## Crystals of three elements: mean nearest-neighbour distance and maximum zone-centre phonon frequency without LO shift

For this table I ran SIESTA 5.4.2 with AM05 on 8 crystals of three elements and took their mean nearest-neighbour distance and maximum zone-centre phonon frequency without LO shift from the output.

| crystal | structure | mean nearest-neighbour distance (Å) | max. phonon at Γ, no LO shift (cm⁻¹) |
|---|---|---|---|
| ZnCd3Se4 | Cmmm | 2.659 | 223 |
| NbAlCo2 | P4/mmm | 2.500 | 355 |
| Ga2SeO2 | I4/mmm | 2.217 | 643 |
| YSc2N3 | I4/mmm | 2.214 | 590 |
| InB3P4 | P-43m | 2.100 | 657 |
| MgCuO2 | P-6m2 | 2.016 | 526 |
| CoAsO3 | P4mm | 1.889 | 684 |
| ScBN2 | P3m1 | 1.693 | 1070 |

There is a loose tendency for crystals with a larger mean nearest-neighbour distance to have a lower maximum zone-centre phonon frequency without LO shift. Ga2SeO2 and MgCuO2 don't fit the trend. Although Ga2SeO2 has the larger mean nearest-neighbour distance (2.217 Å versus 2.016 Å), its maximum zone-centre phonon frequency without LO shift is higher: 643 cm⁻¹ against 526 cm⁻¹.